## Calculated values of volume per atom and density for a set of crystals that contain vanadium

We ran SCAN calculations in VASP for 8 crystals that contain vanadium, and the table shows the resulting volume per atom and density. Mean atomic masses are taken from the formulas and are not part of the calculated output.

| crystal | mean atomic mass (u) | volume per atom (Å³) | density (g/cm³) |
|---|---|---|---|
| VB2 (P6/mmm) | 24.2 | 7.716 | 5.21 |
| NbV3O8 (Cmmm) | 31.1 | 10.295 | 5.02 |
| VMo4Si10 (I4/mmm) | 47.7 | 13.154 | 6.02 |
| V3Cr (Fm-3m) | 51.2 | 12.522 | 6.79 |
| VGaFe2 (Heusler) | 58.1 | 11.243 | 8.58 |
| NbV (CsCl type) | 71.9 | 15.505 | 7.70 |
| VRh2Sn (I4/mmm) | 93.9 | 14.938 | 10.43 |
| VW (Cmmm) | 117.4 | 14.315 | 13.62 |

The volume per atom spans from 7.716 Å³ for VB2 up to 15.505 Å³ for NbV. There is a general trend in the table for the volume per atom to be larger where the mean atomic mass is higher. One exception is VGaFe2. Its mean atomic mass is higher than that of VMo4Si10 (58.1 u against 47.7 u), yet its volume per atom is smaller (11.243 Å³ against 13.154 Å³).